Here are 13 crystals that contain oxygen with their longitudinal speed of sound and Debye temperature. The values were calculated with MACE-MPA-0, using MACE 0.3.16.

| crystal | longitudinal speed of sound (km/s) | elastic Debye temperature (K) |
|---|---|---|
| BaSr3I4O2 (Cm) | 2.777 | 135.8 |
| CdSnO3 (C2/m) | 4.490 | 275.4 |
| AlRuBi2O6 (R3) | 4.286 | 311.1 |
| ScAgO3 (cubic perovskite) | 5.865 | 340.5 |
| Ba2TiPbO6 (Amm2) | 4.674 | 355.3 |
| SnSiO4 (Pc) | 4.596 | 363.2 |
| YScNb2O8 (P2) | 5.823 | 374.6 |
| Ir3SnO8 (Immm) | 5.725 | 418.4 |
| Ba2HfNbO6 (R-3m) | 6.047 | 455.4 |
| Na2MgSi2O6 (R-3) | 6.056 | 494.6 |
| TiNbO4 (R-3m) | 7.548 | 514.0 |
| CaMgCr4O8 (F-43m) | 7.262 | 527.2 |
| CaMgGe4O10 (P1) | 6.901 | 569.2 |

As a rough guide, the crystals whose longitudinal speed of sound is higher are mostly also the ones whose Debye temperature is higher. The tendency does not hold for ScAgO3 and SnSiO4. Although ScAgO3 has a higher longitudinal speed of sound (5.865 km/s against 4.596 km/s), its Debye temperature (340.5 K) is lower than that of SnSiO4 (363.2 K).